Table of minimum direct gap and mean nearest-neighbour distance for films with (001) faces that contain sulfur

This table contains calculated values of minimum direct gap and mean nearest-neighbour distance for 11 films with (001) faces that contain sulfur. The calculations used PBE and were carried out in GPAW.

| crystal | crystal structure | film | minimum direct gap (eV) | mean nearest-neighbour distance (Å) |
|---|---|---|---|---|
| ZrGeSO3(001) | – | 11 Å, S at the surface | 1.6 | 1.9346 |
| Ti3S2O4(001) | – | 7 Å, S at the surface | 1.1 | 2.0233 |
| PtSiS(001) | P2_13 | 5.8 Å | 1.2 | 2.2517 |
| TiS2(001) | Fd-3m | 4.8 Å | 0.9 | 2.3010 |
| AlGaS3(001) | C2/m | 20.6 Å | 1.5 | 2.3091 |
| TiCu4S4(001) | I-42m | 21.4 Å | 1.5 | 2.3135 |
| CdSbS2Cl(001) | Pnma | 12.8 Å | 0.9 | 2.5076 |
| MgS(001) | rock salt | 7.8 Å | 3.1 | 2.5628 |
| Mg2TeS(001) | – | 12 Å, S at the surface | 1.2 | 2.6229 |
| SrMgS2(001) | – | 12 Å, Mg at the surface | 1.9 | 2.6817 |
| PbS(001) | rock salt | 18.0 Å | 1.1 | 2.7769 |

Splitting the table into the 3 crystals that contain magnesium and the remainder gives mean minimum direct gaps of 2.1 eV and 1.2 eV, respectively. The values of mean nearest-neighbour distance and minimum direct gap in the table are not related in a clear way.